### Point defects in crystals that contain titanium and their substitution energy, distance to the site's neighbours and gap between filled and empty levels

Each row is one of 10 point defects in crystals that contain titanium. The columns give the substitution energy, distance to the site's neighbours and gap between filled and empty levels. These were calculated in the unnamed plane-wave code with r2SCAN.

```
crystal     crystal structure                      defect  substitution energy (eV)  mean distance to neighbours (Å)  gap between filled and empty levels (eV)
TiFe4Si3               P4/mmm   P-doped, cell of 32 atoms                       1.2                             2.34                                      0.00
SrTiO3                 I4/mcm  Ag-doped, cell of 40 atoms                      11.8                             2.04                                      0.00
ZrTi2Pb3O9               Cmm2  Al-doped, cell of 30 atoms                       3.1                             1.80                                      0.00
PbTiO3                   P4mm  Lu-doped, cell of 40 atoms                       1.6                             2.14                                      0.00
Ti2MnNiO6                  R3  Au-doped, cell of 40 atoms                       3.8                             2.49                                      0.00
BaTiO3               P6_3/mmc  Fe-doped, cell of 30 atoms                       6.6                             1.98                                      0.00
ZrTiO4                   C2/m  Nb-doped, cell of 36 atoms                       2.0                             1.97                                      0.03
TiAl2O5                  Cmcm  Cd-doped, cell of 48 atoms                       7.9                             2.18                                      0.41
Sr3Ti2O7               I4/mmm   P-doped, cell of 48 atoms                       8.0                             2.34                                      0.80
TiZnO3                    R3c  Zr-doped, cell of 40 atoms                      -0.7                             2.02                                      3.32
```

No clear tendency connects the distance to the site's neighbours with the substitution energy in these crystals. The largest value of the distance to the site's neighbours is 2.49 Å, for Au-doped Ti2MnNiO6. The smallest is 1.80 Å, for Al-doped ZrTi2Pb3O9. The defects carry no charge. Their energies refer to the pure elements as the source and sink of atoms.